# The minimum direct gaps of crystals that contain oxygen

Calculated with LDA in GPAW, the minimum direct gaps of 9 crystals that contain oxygen are set out below. Each structure had first been relaxed with PBE. The mean atomic mass is not a calculated result but follows from the formula.

| crystal | structure | minimum direct gap (eV) | mean atomic mass (u) |
|---|---|---|---|
| ZrTi3O8 | C222 | 2.171 | 30.23 |
| LiNbO2 | P6_3/mmc | 1.596 | 32.96 |
| Ba2SrHf3O9 | P-3m1 | 3.678 | 69.45 |
| Ba2HfPbO6 | Fm-3m | 1.911 | 75.63 |
| Li2MoSnO6 | R3 | 2.286 | 32.45 |
| Sc3InO6 | R3 | 3.679 | 34.57 |
| ScBiTeO2 | I4mm | 1.412 | 82.71 |
| RbAlO2 | Fd-3m | 3.125 | 36.11 |
| YNbO4 | Cmmm | 2.313 | 40.97 |

Of the crystals listed, Sc3InO6 has the largest minimum direct gap (3.679 eV) and ScBiTeO2 the smallest minimum direct gap (1.412 eV). Judged from this table, mean atomic mass and minimum direct gap are not related in any obvious manner.